Minimum direct gaps of crystals with the zinc-blende structure

The values below are calculated with SCAN in GPAW 26.7.0 and cover the minimum direct gaps of 11 crystals with the zinc-blende structure. All crystal structures are relaxed beforehand with PBEsol. We take the mean atomic mass from the formula, so it does not depend on the calculations.

| crystal | minimum direct gap (eV) | mean atomic mass (u) |
|---|---|---|
| RuGe | 0.28 | 86.85 |
| GaAs | 0.68 | 72.32 |
| BSb | 2.75 | 66.28 |
| GaP | 2.41 | 50.35 |
| ZnS | 2.72 | 48.72 |
| BAs | 3.59 | 42.87 |
| GaN | 2.26 | 41.87 |
| ZnO | 1.06 | 40.69 |
| AlP | 3.93 | 28.98 |
| AlN | 4.84 | 20.49 |
| BN | 9.53 | 12.41 |

In most cases, the crystal with the higher mean atomic mass has the smaller minimum direct gap. Compared with ZnO, BSb has a higher mean atomic mass (66.28 u against 40.69 u) but a larger minimum direct gap (2.75 eV against 1.06 eV), contrary to the trend. For the 3 crystals that contain nitrogen, we find a mean minimum direct gap of 5.54 eV. The remaining crystals average 2.18 eV.